### Computed formation energy, electronic permittivity, band gap and mean nearest-neighbour distance of crystals that contain magnesium

The formation energy, electronic permittivity, band gap and mean nearest-neighbour distance given here for 14 crystals that contain magnesium came from PBE calculations run in the unnamed code.

```
crystal      structure  formation energy (eV/atom)  electronic relative permittivity  band gap (eV)  mean nearest-neighbour distance (Å)
MgGeN2          Pna2_1                     -0.5504                               5.1          2.613                                1.931
MgZnO2           P-4m2                     -2.0114                               3.8          1.905                                1.991
Mg2SnO4         spinel                     -2.2240                               3.9          1.938                                2.024
MgAl2S4         spinel                     -1.1988                               5.6          2.535                                2.434
Mg2Al3InS8        R-3m                     -1.0921                               5.8          1.807                                2.460
MgZnSe2           P3m1                     -0.9668                               5.9          1.555                                2.511
MgIn2S4         spinel                     -0.8253                               6.2          1.751                                2.537
SrMgCl4         Cmc2_1                     -2.1548                               2.9          4.898                                2.590
MgSe         rock salt                     -1.2406                               6.6          1.772                                2.754
Mg2ZnCdTe4          Pm                     -0.6589                               6.9          1.395                                2.756
Na4MgTe2Cl2     I4/mmm                     -1.1890                               4.6          0.727                                2.796
MgCdTe2          I-42d                     -0.6692                               6.8          1.451                                2.830
MgCdTe2             Cm                     -0.6667                               6.8          1.362                                2.830
MgCdTe2          P-4m2                     -0.6686                               6.9          1.378                                2.831
```

In most pairs of crystals, the one with the higher formation energy also had the higher electronic permittivity. Not every pair followed it. MgGeN2 had a higher formation energy than MgSe (-0.5504 eV/atom against -1.2406 eV/atom), but an electronic permittivity of 5.1, which was lower than the 6.6 of MgSe. The 4 crystals that contain cadmium had a mean electronic permittivity of 6.8, the others one of 5.0.